Computed densities for crystals that contain silicon

The table reports densities for 17 crystals that contain silicon. These values were not measured but calculated, with PET-OMAD-S in UPET 0.3.1. The mean atomic mass is not a result of the calculations but follows directly from the chemical formula.

```
crystal            density (g/cm³)  mean atomic mass (u)
WMoSi2C4 (P3m1)               6.96                 48.00
ZrTaWMoSi8 (P2)               7.57                 64.72
AlAgSi (P4/nmm)               5.37                 54.31
Si5Ge4Sn (R3m)                4.09                 54.97
ScNi2Si2 (I4/mmm)             5.35                 43.70
TcSi (P2_13)                  7.92                 62.54
Pd5Si3Ge2 (C2/m)              8.22                 76.16
VWSi2 (Pmm2)                  8.79                 72.74
SiGe4Sn (C2)                  5.66                 72.89
ZrRuSi (P-62m)                7.84                 73.46
ZrTi6PtSi8 (Pm)               5.58                 49.89
Si3Ge (P3)                    3.16                 39.22
CoPdSi2 (P2_1/m)              7.10                 55.38
V2Ru3MoSi3 (Amm2)             8.03                 65.03
LiAg2Si (Heusler)             7.10                 62.69
TiSiO4 (P2_1/c)               4.29                 23.32
CoPtSi2 (P2_1)               10.39                 77.55
```

Crystals with a higher density tend to have a higher mean atomic mass as well. The tendency does not hold for TcSi and SiGe4Sn. With a density of 7.92 g/cm³, TcSi exceeds SiGe4Sn (5.66 g/cm³), but its mean atomic mass, 62.54 u, is lower than that of SiGe4Sn, 72.89 u. The lower density of SiGe4Sn compared with TcSi is due to its larger volume per atom, 21.4 Å³ against 13.2 Å³. This outweighs the heavier atoms of SiGe4Sn.